# Crystals that contain tin: isotopically pure lattice thermal conductivity at 300 K and volume per atom

We calculated the isotopically pure lattice thermal conductivity at 300 K and volume per atom for 10 crystals that contain tin, using PET-OMAD-S in UPET, and collected the results in the table that follows.

| crystal | structure | lattice thermal conductivity at 300 K, single isotopes (W/(m K)) | volume per atom (Å³) |
|---|---|---|---|
| Si7Sn | Amm2 | 33.29 | 21.59 |
| Cu2ZnSnS4 | I-4 | 10.12 | 19.40 |
| TiSnO4 | I-4m2 | 6.51 | 12.66 |
| SrSnB2O6 | R-3 | 6.33 | 11.88 |
| HfSn3O8 | Cmmm | 24.08 | 12.25 |
| Si3SnO8 | C2/m | 18.75 | 8.84 |
| Si5Sn2Pb | Cmm2 | 12.21 | 25.40 |
| Mg3ZnSn2O8 | R-3m | 16.82 | 11.35 |
| SnO2 | rutile | 38.70 | 12.18 |
| Sr6SnO8 | Fm-3m | 4.62 | 17.04 |

If you try to line up the volumes per atom against the isotopically pure lattice thermal conductivities at 300 K, no clear pattern comes out for these crystals. For HfSn3O8 and SnO2 the volume per atom barely differs (12.25 Å³, 12.18 Å³), whereas the isotopically pure lattice thermal conductivity at 300 K clearly does (24.08 W/(m K), 38.70 W/(m K)). If you run down the column, SnO2 has the highest isotopically pure lattice thermal conductivity at 300 K at 38.70 W/(m K), and Sr6SnO8 has the lowest at 4.62 W/(m K).